The table summarizes SevenNet-l3i5 results from SevenNet for the bulk modulus and transverse speed of sound of 14 crystals of space group R3m.

```
crystal     bulk modulus (GPa)  transverse speed of sound (km/s)
MgGaInO4                143.17                              3.23
ZrVWC2                  219.70                              3.19
Hf4VCN4                 251.04                              2.97
TaNbSiC                 178.63                              2.96
TaMoSiC                 192.35                              2.64
BaTiO3                   94.49                              2.54
KNaNb2O6                117.56                              2.27
ZnCdO2                  110.93                              2.04
GdY2Fe9                  99.89                              1.99
Al3InSb3As               47.02                              1.97
MgHgS2                   47.54                              1.79
InCdSbSe                 40.70                              1.56
Hg7SeS6                  48.06                              1.36
HgGeSnO                  43.06                              1.28
```

There is a general trend for the transverse speed of sound to be higher where the bulk modulus is higher. Still, there are departures from the trend, such as Hf4VCN4 and MgGaInO4. Here Hf4VCN4 has the higher bulk modulus, at 251.04 GPa against 143.17 GPa, while its transverse speed of sound is lower, at 2.97 km/s against 3.23 km/s.

The bulk modulus spans from 40.70 GPa for InCdSbSe up to 251.04 GPa for Hf4VCN4. The 4 crystals that contain carbon have a mean bulk modulus of 210.43 GPa, compared with 79.24 GPa for the rest.

Whether each of these crystals can be made is not something calculations like these reveal. Some of them exist only on paper.